# Elastic constant C13, longitudinal speed of sound and transverse speed of sound in a set of crystals of space group R3m

Below are 16 crystals of space group R3m. Their elastic constant C13, longitudinal speed of sound and transverse speed of sound come from MACE-MPA-0 calculations carried out in MACE.

```
crystal,C13 (GPa),longitudinal speed of sound (km/s),transverse speed of sound (km/s)
Al4AsP3,55.06,7.5,3.950
Hf4TiCN4,171.09,6.3,3.566
Al5AsP3N,65.51,7.1,3.441
ZrNbSiC,110.11,6.1,3.177
CoNi2Pd,114.23,5.8,3.090
Al4Ga3As7,43.99,5.4,2.849
ZnAlSeN,69.66,5.6,2.829
Si5Ge3Sn2,44.37,5.2,2.775
TiTaNb2Co8,167.37,5.7,2.737
AlCoCu2,84.82,5.3,2.679
Ga2In3AsN4,61.46,5.0,2.584
TiVC,112.82,6.5,2.566
Mg3Cd4O7,66.49,4.9,2.201
Hf4NiPt3Ge4,113.53,4.4,2.168
In5SbAs4,30.09,3.7,1.873
GeSnTeS,25.74,3.2,1.655
```

Among these crystals, GeSnTeS has the lowest longitudinal speed of sound, 3.2 km/s, while that of Al4AsP3 is highest, 7.5 km/s. The longitudinal speed of sound and the transverse speed of sound tend to rise together: a higher longitudinal speed of sound usually means a higher transverse speed of sound. TiVC and Al4Ga3As7 go against this tendency: TiVC has the higher longitudinal speed of sound (6.5 km/s against 5.4 km/s), yet its transverse speed of sound, 2.566 km/s, is lower than that of Al4Ga3As7, 2.849 km/s. Averaged over the 3 crystals that contain germanium, the longitudinal speed of sound is 4.3 km/s. For the remaining crystals the mean is 5.8 km/s.